**A look at the volumes per atom of crystals that contain germanium**

I ran rev-vdW-DF2 calculations in Quantum ESPRESSO for 12 crystals that contain germanium, and the table collects the resulting volumes per atom. The mean atomic mass in the table follows from the formula alone, not from any calculation.

| crystal | volume per atom (Å³) | mean atomic mass (u) |
|---|---|---|
| GeO (P4/nmm) | 14.3 | 44 |
| Ge5PbC2 (P3m1) | 18.0 | 74 |
| SiGe3 (Imm2) | 22.3 | 61 |
| GeSnS2 (Pmn2_1) | 22.7 | 64 |
| GeSe2 (CdI2 type) | 23.0 | 77 |
| GeBiSbS4 (R3m) | 23.7 | 76 |
| CaZnGeAs2 (P-6m2) | 24.8 | 66 |
| GePbS3 (P2_1/c) | 24.9 | 75 |
| GeBiSb3Se7 (P3m1) | 26.7 | 100 |
| AlGe2SbTe5 (P3m1) | 28.5 | 104 |
| GeBiSbTe4 (Cm) | 32.1 | 131 |
| CdGe2I6 (P-3m1) | 36.1 | 113 |

I see a general tendency for the volume per atom to be larger when the mean atomic mass is higher. It is a tendency, not a law. Ge5PbC2 and GeSnS2 break the pattern. With 74 u, Ge5PbC2 has the higher mean atomic mass (against 64 u for GeSnS2), while its volume per atom of 18.0 Å³ is smaller than the 22.7 Å³ of GeSnS2. Of all the crystals in the table, CdGe2I6 has the largest volume per atom, 36.1 Å³. The smallest volume per atom, 14.3 Å³, belongs to GeO.